In the table that follows, 11 crystals that contain iridium are listed together with their densities of states near the Fermi level. These values were not measured but calculated, with LAK in VASP. Before these calculations, the structures had been relaxed with a different method, r2SCAN. No calculation was needed for the mean atomic mass, which was obtained from the formula of each crystal.

| crystal | structure | DOS within 0.2 eV of the Fermi level (states/eV per atom) | mean atomic mass (u) |
|---|---|---|---|
| Al4CuPt2Ir | Cmmm | 0.344 | 94 |
| IrRu3 | Pmm2 | 0.781 | 124 |
| InCuAgIr | Pmmm | 0.257 | 120 |
| V3Ir | Pm-3n | 0.439 | 86 |
| TiIrSi2 | P2_1/m | 0.455 | 74 |
| PtIr7 | Fmm2 | 1.220 | 193 |
| CdIr4 | R-3m | 0.857 | 176 |
| PdIr5 | P-3m1 | 0.965 | 178 |
| HfTiIr2Si4 | Pm | 0.480 | 90 |
| IrWO4 | Cmmm | 0.226 | 73 |
| Al5CuIr | Cm | 0.282 | 56 |

The highest density of states near the Fermi level in the table was that of PtIr7, 1.220 states/eV per atom, and the lowest was that of IrWO4, 0.226 states/eV per atom. Crystals with a higher mean atomic mass tended to have a higher density of states near the Fermi level as well. An exception was found in InCuAgIr and TiIrSi2. Although the mean atomic mass was higher for InCuAgIr (120 u) than for TiIrSi2 (74 u), the density of states near the Fermi level of InCuAgIr was lower: 0.257 states/eV per atom against 0.455 states/eV per atom. The 3 crystals that contain copper had a mean density of states near the Fermi level of 0.294 states/eV per atom, the others one of 0.678 states/eV per atom.